## Results for films that contain oxygen: surface energy and mean nearest-neighbour distance

The following table contains the calculated surface energy and mean nearest-neighbour distance for 17 films that contain oxygen. All values were obtained with PET-MAD-S 1.6 in UPET.

| crystal | crystal structure | film | surface energy (J/m²) | mean nearest-neighbour distance (Å) |
|---|---|---|---|---|
| Cs2O(001) | Pnnm | 4.2 Å | 0.19 | 2.7832 |
| WPbO4(001) | I4_1/a | 11.9 Å | 0.35 | 1.9084 |
| BiVO4(001) | I4_1/a | 5.9 Å | 0.39 | 1.8100 |
| V2Zn2O7(110) | C2/m | 15.1 Å | 0.49 | 1.7622 |
| NaVO3(001) | C2/c | 11.1 Å | 0.56 | 1.8086 |
| WSO(100) | Cmmm | 13.8 Å | 0.58 | 2.0949 |
| Ag2O(111) | Pn-3m | 8.3 Å | 0.66 | 2.0591 |
| Sr2CuO3(001) | Immm | 6.3 Å | 0.67 | 2.1383 |
| TaVO5(100) | Pmn2_1 | 9.4 Å | 0.67 | 1.7547 |
| TiO2(100) | P2_1/c | 4.7 Å | 1.13 | 1.8244 |
| SiO2(100) | rutile | 4.2 Å | 1.23 | 1.6874 |
| ZnBeO2(110) | I-42d | 6.0 Å | 1.28 | 1.6577 |
| SrZrO3(100) | Pnma | 8.7 Å | 1.38 | 2.1172 |
| NbWO4(010) | Cmmm | 10.6 Å | 1.55 | 1.9595 |
| Ge2N2O(110) | Imm2 | 8.8 Å | 1.75 | 1.7598 |
| CoPtO2(11-20) | R-3m | 7.0 Å | 2.09 | 1.8880 |
| Mg2ZnO3(10-10) | P-3m1 | 5.2 Å | 2.54 | 1.9449 |

Within this table, the mean nearest-neighbour distance could not be predicted from the surface energy. With 2.7832 Å, Cs2O(001) showed the largest mean nearest-neighbour distance of all entries. At the other end, the mean nearest-neighbour distance of ZnBeO2(110) was 1.6577 Å.